## Crystals with the Heusler structure: Fermi velocity, lattice parameter a and Young's modulus

For 14 crystals with the Heusler structure, the table gives the Fermi velocity, lattice parameter a and Young's modulus. The calculations used r2SCAN as implemented in GPAW.

```
crystal  mean Fermi velocity (×10⁵ m/s)   a (Å)  Young's modulus (GPa)
Ca2LiTl                             3.7  7.6883                   53.3
Ca2LiGa                             3.6  7.4924                   56.4
LiInAg2                            13.1  6.5728                   54.7
Li2InAg                            11.5  6.4667                   49.5
LiGa2Au                            11.2  6.3274                   38.4
LiMgPd2                            11.5  6.1440                  101.5
LiGa2Pt                            11.2  6.1119                   99.2
AlRu2Mo                             2.5  6.0907                  246.0
LiTaRu2                             4.3  6.0886                  186.8
LiGa2Ir                             8.8  6.0326                  119.1
LiNi2Sn                             5.4  5.9482                   79.8
LiGa2Co                             5.9  5.8241                  153.6
LiCrRu2                             3.7  5.8005                  220.7
MnCo2Si                             5.7  5.6005                  325.7
```

- The highest Young's modulus in the table is that of MnCo2Si, 325.7 GPa. The lowest is that of LiGa2Au, 38.4 GPa.
- There is a tendency for the Young's modulus to decrease as the lattice parameter a increases.
- Compare Ca2LiGa and LiGa2Au. The lattice parameter a is 7.4924 Å for Ca2LiGa and 6.3274 Å for LiGa2Au. The Young's modulus of Ca2LiGa, 56.4 GPa, is nevertheless higher than that of LiGa2Au, 38.4 GPa.
- AlRu2Mo and LiGa2Ir have nearly the same lattice parameter a, 6.0907 Å and 6.0326 Å. Their Young's moduli differ clearly, 246.0 GPa against 119.1 GPa.
- The mean Young's modulus is 217.8 GPa over the 3 crystals that contain ruthenium and 102.8 GPa over the remaining ones.